# Calculated layer spacing, density of states near the Fermi level and energy above the bulk of sheets that contain iodine

Here are the layer spacing, density of states near the Fermi level and energy above the bulk I calculated for 10 sheets that contain iodine, using rev-vdW-DF2 as implemented in VASP 6.6.1.

```
crystal      form  layer spacing (Å)  DOS within 0.2 eV of the Fermi level (states/eV per atom)  energy above the bulk (J/m²)
MoPI     2 layers               6.33                                                        0.5                          1.01
TaInPI   3 layers               9.88                                                        0.6                          0.32
FeCoPI   3 layers               5.35                                                        0.6                          0.62
CrPI     2 layers               6.14                                                        0.6                          0.44
Fe2AsI   3 layers               6.14                                                        0.6                          0.57
CoNiI4   2 layers               6.44                                                        0.7                          0.27
CoI2     2 layers               6.29                                                        0.9                          0.30
CoNiAsI  4 layers               6.57                                                        0.9                          0.43
FeCuI4   2 layers               6.63                                                        1.0                          0.25
FeI2     3 layers               6.72                                                        1.1                          0.25
```

The density of states near the Fermi level and the energy above the bulk broadly run against each other here, so that a higher density of states near the Fermi level usually comes with a lower energy above the bulk. CoNiAsI and CoNiI4 go against the trend. With a density of states near the Fermi level of 0.9 states/eV per atom, CoNiAsI lies above CoNiI4 at 0.7 states/eV per atom, while its energy above the bulk is higher, at 0.43 J/m² against 0.27 J/m².